### Band gaps for crystals that contain phosphorus

Calculated values of band gaps are reported here for 7 crystals that contain phosphorus. They were obtained with CP2K at the PBE+D3(BJ) level. The atomic positions and cell parameters used were those obtained from a previous PBE relaxation. We note that the mean atomic mass follows from the composition and was not computed.

| crystal | structure | mean atomic mass (u) | band gap (eV) |
|---|---|---|---|
| In4Sb2AsP | R3m | 101 | 0.0 |
| Ga2In2SbP3 | Pm | 73 | 0.0 |
| In8Sb4As3P | P3m1 | 104 | 0.0 |
| Al3Ga3Sb3As2P | P31m | 70 | 0.2 |
| Al3SbAsP | Imm2 | 51 | 1.1 |
| GaPO4 | P3_121 | 27 | 4.3 |
| Li6AsPO8 | Pm | 17 | 4.4 |

Taking the 3 entries that contain indium separately, we obtain a mean band gap of 0.0 eV, against 2.5 eV for the rest of the table. In most cases, a crystal whose mean atomic mass is higher has a band gap that is smaller.